We look at the distance to the site's neighbours, change in volume per atom and maximum gap near the Fermi level of 9 point defects in crystals that contain bismuth. The numbers are calculated, not measured. The method is r2SCAN, and the program is the unnamed code.

```
crystal    crystal structure                      defect  mean distance to neighbours (Å)  change in volume (%)  max. gap near the Fermi level (eV)
Ca2NbBiO6               Amm2  Sr-doped, cell of 40 atoms                           2.5182                 0.402                                 3.5
Cu2BiSbS4             Pmn2_1  Mg-doped, cell of 32 atoms                           2.5026                -0.911                                 0.8
AlBiO3                   R3c                    7.14% Sb                           2.3647                 0.286                                 3.3
Ti4Bi2O11               C2/m  As-doped, cell of 51 atoms                           2.2560                 0.241                                 2.6
InBiO3                   R3c  Ti-doped, cell of 40 atoms                           2.1345                -3.120                                 2.3
BiFeO3                   R3c  Rh-doped, cell of 40 atoms                           2.1324                -2.150                                 1.5
Bi2O3                   P31c  Sb-doped, cell of 40 atoms                           1.9947                -0.307                                 2.1
BaBiO3                  C2/m                    12.5% As                           1.8967                -2.608                                 0.4
BiVO4                 I4_1/a  Ti-doped, cell of 24 atoms                           1.8396                -0.619                                 2.2
```

A larger change in volume per atom usually means a larger maximum gap near the Fermi level in this table. The link is a tendency, not an exact one. An exception appears with Mg-doped Cu2BiSbS4 and Ti-doped InBiO3. Of the two, Mg-doped Cu2BiSbS4 has the larger change in volume per atom: -0.911 % versus -3.120 %. Its maximum gap near the Fermi level, however, is smaller: 0.8 eV versus 2.3 eV.